The maximum gap near the Fermi level and change in volume per atom shown here were obtained from PBE calculations in GPAW for 11 point defects in crystals that contain gallium.

```
crystal    crystal structure                                         defect  max. gap near the Fermi level (eV)  change in volume (%)
Al4Ga3As7                R3m                     Sn-doped, cell of 42 atoms                                 0.6                 1.924
LiGaS2                 I-42d                     As-doped, cell of 32 atoms                                 1.7                 1.350
GaInS3                    Cm                                       16.7% Ti                                 0.9                 1.220
Al3Ga4As7                 Cm                     Ge-doped, cell of 28 atoms                                 0.4                 1.210
GaF3                    R-3c                      V-doped, cell of 32 atoms                                 3.8                 0.817
Al2Ga3As5               Imm2                     Si-doped, cell of 30 atoms                                 0.6                 0.525
ZnGa2Se4                 I-4  10% Ge, +3% biaxial strain in the (001) plane                                 0.9                 0.522
GaAlAs2                   Cm                                       8.33% Si                                 0.8                -0.202
MnGa2S4                  I-4                                         10% Zn                                 0.9                -0.832
GaAs             zinc blende                     Be-doped, cell of 32 atoms                                 0.4                -2.076
Ga2Se2S                   P1                                         25% As                                 0.9                -2.424
```

Sorting the crystals by change in volume per atom did not bring them into any recognisable order of maximum gap near the Fermi level. Sn-doped Al4Ga3As7 had the largest change in volume per atom of all the crystals, 1.924 %, whereas the change in volume per atom of Ga2Se2S with 25% As was the smallest, -2.424 %.